## Calculated mean nearest-neighbour distance and surface energy of films with (110) faces

For 9 films with (110) faces, we calculated mean nearest-neighbour distance and surface energy with MACE-MPA-0, using MACE. The results are given in the following table.

| crystal | crystal structure | film | mean nearest-neighbour distance (Å) | surface energy (J/m²) |
|---|---|---|---|---|
| Si2N2O(110) | Cmc2_1 | 4.7 Å | 1.64 | 1.728 |
| YAl2N3(110) | Cmc2_1 | 10.0 Å | 1.93 | 1.460 |
| Fe3NiB2(110) | Fmm2 | 7.2 Å | 2.07 | 2.654 |
| ZrTiC2(110) | P4/mmm | 9.1 Å | 2.18 | 2.008 |
| ZrSnS4(110) | Imma | 10.3 Å | 2.48 | 0.361 |
| MgCdSe2(110) | I-42d | 6.4 Å | 2.56 | 0.372 |
| IrRu(110) | P4/mmm | 7.7 Å | 2.59 | 2.825 |
| WMoGe4(110) | Cmme | 6.1 Å | 2.60 | 1.659 |
| LiSc2Pt(110) | Heusler | 7.0 Å | 2.78 | 1.035 |

The mean nearest-neighbour distance ranges from 1.64 Å for Si2N2O(110) to 2.78 Å for LiSc2Pt(110). No clear connection between the mean nearest-neighbour distance and the surface energy can be seen in these data. Although IrRu(110) and WMoGe4(110) are very close in mean nearest-neighbour distance, at 2.59 Å and 2.60 Å, their values of the surface energy, 2.825 J/m² and 1.659 J/m², are clearly apart.